### Crystals of space group Cmmm: formation energy and volume per atom

The numbers below are calculated, not measured. They give formation energy and volume per atom for 8 crystals of space group Cmmm, from PBEsol runs in VASP 6.6.1. The mean atomic mass is not a result of the runs. It comes from the formula.

```
crystal      mean atomic mass (u)  formation energy (eV/atom)  volume per atom (Å³)
ZrNb3O8                        41                       -2.72                10.268
Mg5CuO6                        23                       -2.44                 9.293
MgCd3S4                        61                       -0.76                19.231
HfTiSi2                        71                       -0.55                15.586
CdSn2Pb3Se6                   120                       -0.48                26.793
HfW3Si8                        80                       -0.43                13.918
HfSn3Se8                       97                       -0.35                25.199
ZnAl                           46                        0.09                15.919
```

Mean atomic mass and volume per atom tend to go together. Where the mean atomic mass is higher, the volume per atom is usually larger too. It doesn't hold for every pair. HfW3Si8 has a mean atomic mass of 80 u and MgCd3S4 one of 61 u. Still, the volume per atom of HfW3Si8 (13.918 Å³) is smaller than that of MgCd3S4 (19.231 Å³).